# Elastic constant C11 and shear modulus for crystals that contain gold

The data set covers 17 crystals that contain gold. For each crystal it gives elastic constant C11 and shear modulus, calculated with r2SCAN using VASP.

```
crystal,C11 (GPa),shear modulus (GPa)
Au2S (Pn-3m),81.8,3.9
CsAu (CsCl type),22.3,8.0
RbAu (CsCl type),25.4,9.2
InAu (NiAs type),87.9,11.0
LaAu3 (P4/mmm),109.1,12.3
Au2HgSiTe4 (I-42m),66.2,15.9
Au7W (Fm-3m),190.7,18.7
AuSi (NiAs type),149.6,19.9
TiAu (CsCl type),148.2,23.6
MgAu (CsCl type),112.9,33.2
AuPd2Sn (P4/mmm),190.9,33.9
YAu (CsCl type),142.9,35.9
LuAu (CsCl type),160.8,46.0
AuPt (R-3m),309.4,46.4
SrAuO2 (P4/mmm),295.8,49.2
Ta3Au (Pm-3n),419.7,78.7
AuRh3 (Cu3Au type),319.8,87.1
```

The shear modulus ranges from 3.9 GPa for Au2S to 87.1 GPa for AuRh3. Crystals with a higher shear modulus mostly have a higher elastic constant C11 as well. Compare YAu with Au7W. The shear modulus of YAu, 35.9 GPa, is higher than the 18.7 GPa of Au7W. The elastic constant C11 of YAu, 142.9 GPa, is lower than the 190.7 GPa of Au7W. This goes against the tendency.